### Calculated density of states near the Fermi level and defect formation energy of point defects in crystals that contain nickel

Below are 12 point defects in crystals that contain nickel with their density of states near the Fermi level and defect formation energy, all calculated with PBEsol using Quantum ESPRESSO.

| crystal | crystal structure | defect | DOS within 0.4 eV of the Fermi level (states/eV per atom) | defect formation energy (eV) |
|---|---|---|---|---|
| HfCoNiSi2 | I-4m2 | Ni-on-Si antisite, cell of 25 atoms | 0.675 | 1.42 |
| NiSi | P2_13 | N interstitial, cell of 33 atoms | 0.341 | 1.39 |
| TiCoNiSi6 | P3m1 | Ti vacancy, cell of 35 atoms | 0.308 | 3.07 |
| ZnNi2Cu | Heusler | Ni-on-Cu antisite, cell of 32 atoms | 0.601 | 0.19 |
| NiPdGe | P4/nmm | Ge vacancy, cell of 23 atoms | 0.405 | 2.73 |
| LaMgNi4 | F-43m | Mg-on-Ni antisite, cell of 24 atoms | 0.754 | 0.64 |
| Ni3PdSi4 | Pm | Si-on-Ni antisite (site 3 of 3), cell of 32 atoms | 0.326 | 2.56 |
| NiRhAs | P4/nmm | As-on-Rh antisite, cell of 24 atoms | 0.401 | 2.94 |
| Ni4CuAgSn2 | R-3m | Ni-on-Cu antisite, cell of 32 atoms | 0.561 | 0.08 |
| TiAl4Ni | Amm2 | C interstitial, cell of 37 atoms | 0.465 | 0.52 |
| AlNi | CsCl type | Al-on-Ni antisite, cell of 32 atoms | 0.367 | 3.11 |
| NiCuSe2 | P3m1 | Se-on-Cu antisite (site 1 of 3), cell of 36 atoms | 0.531 | 0.90 |

As a tendency, the density of states near the Fermi level is lower where the defect formation energy is higher. The Ni-on-Si antisite in HfCoNiSi2 breaks this tendency: its defect formation energy is higher than that of the C interstitial in TiAl4Ni (1.42 eV against 0.52 eV), yet its density of states near the Fermi level is higher (0.675 states/eV per atom against 0.465 states/eV per atom). Split the table: 3 crystals contain copper, with a mean defect formation energy of 0.39 eV. The others average 2.04 eV. The Al-on-Ni antisite in AlNi has the highest defect formation energy in the table, 3.11 eV. The Ni-on-Cu antisite in Ni4CuAgSn2 has the lowest defect formation energy, 0.08 eV. Each defect is neutral, and its energy is taken for atoms exchanged with the pure elements.